**Survey of Poisson's ratio, Debye temperature, shear modulus and volume per atom across crystals of space group Fmm2**

This table gives the Poisson's ratio, Debye temperature, shear modulus and volume per atom of 10 crystals of space group Fmm2. The values are results of calculations with MACE-MPA-0 in MACE 0.3.16.

| crystal | Poisson's ratio | elastic Debye temperature (K) | shear modulus (GPa) | volume per atom (Å³) |
|---|---|---|---|---|
| Hf4TaNb2VN8 | 0.27 | 534 | 150.79 | 11.024 |
| WMo3N4 | 0.28 | 681 | 214.44 | 9.933 |
| FeCoNi2B2 | 0.29 | 613 | 115.93 | 8.794 |
| Fe3Ni4Ir2 | 0.31 | 407 | 94.24 | 12.219 |
| BaCuGe3 | 0.31 | 230 | 23.62 | 22.043 |
| CoNi3B2 | 0.31 | 579 | 104.26 | 8.752 |
| Ta5V3N8 | 0.32 | 510 | 131.29 | 10.189 |
| Ti2AlNiCu12 | 0.35 | 355 | 47.45 | 12.580 |
| Cu2HgSnSe2S2 | 0.35 | 204 | 17.94 | 23.678 |
| In2Ag2Te3Se | 0.36 | 148 | 11.33 | 33.491 |

At the top of the range lies In2Ag2Te3Se, with a volume per atom of 33.491 Å³. At the bottom lies CoNi3B2, with 8.752 Å³. The volume per atom and the Debye temperature tend to move in opposite directions. Where the volume per atom is larger, the Debye temperature is mostly lower.

WMo3N4 is an exception. Its volume per atom is larger than that of CoNi3B2 (9.933 Å³ against 8.752 Å³). Yet its Debye temperature, 681 K, is higher than that of CoNi3B2, 579 K. We may divide the table into two groups. The 4 crystals that contain nickel have a mean volume per atom of 10.586 Å³. The others have one of 18.393 Å³.